## Worked example: density of states near the Fermi level and maximum shift of a host atom of point defects in crystals that contain yttrium

Here we look at 11 point defects in crystals that contain yttrium. Their density of states near the Fermi level and maximum shift of a host atom, given in the table, come from calculations with r2SCAN carried out in VASP.

| crystal | crystal structure | defect | DOS within 0.4 eV of the Fermi level (states/eV per atom) | max. shift of a host atom (Å) |
|---|---|---|---|---|
| YB2C2 | P4/mbm | Y vacancy, cell of 29 atoms | 0.096 | 0.1 |
| Y | hcp | Y interstitial, cell of 37 atoms | 1.490 | 0.4 |
| YRh | CsCl type | Rh-on-Y antisite, cell of 32 atoms | 0.495 | 0.2 |
| YTiGe | P4/nmm | Y interstitial, cell of 25 atoms | 0.812 | 0.3 |
| Y2Pd2Pb | P4/mbm | Pd interstitial, cell of 31 atoms | 0.483 | 0.6 |
| YCu5 | P6/mmm | Y vacancy, cell of 35 atoms | 0.460 | 0.2 |
| Y2PCl3 | P4/mmm | P interstitial, cell of 25 atoms | 0.338 | 0.2 |
| YRu2Si2 | I4/mmm | Ru interstitial, cell of 26 atoms | 0.465 | 0.6 |
| YC2 | I4/mmm | Y vacancy, cell of 23 atoms | 0.207 | 0.1 |
| YCI | – | I vacancy, sheet, cell of 23 atoms | 0.273 | 0.1 |
| SrYPb6 | Fm-3m | Sr vacancy, cell of 31 atoms | 0.460 | 0.1 |

- The density of states near the Fermi level is highest for the Y interstitial in Y, at 1.490 states/eV per atom, and lowest for the Y vacancy in YB2C2, at 0.096 states/eV per atom.
- As a rule, though not without exceptions, a larger maximum shift of a host atom goes together with a higher density of states near the Fermi level in this table.
- A case that runs against it is the Ru interstitial in YRu2Si2, whose maximum shift of a host atom of 0.6 Å exceeds the 0.3 Å of the Y interstitial in YTiGe, while its density of states near the Fermi level of 0.465 states/eV per atom is lower than the value for the Y interstitial in YTiGe, 0.812 states/eV per atom.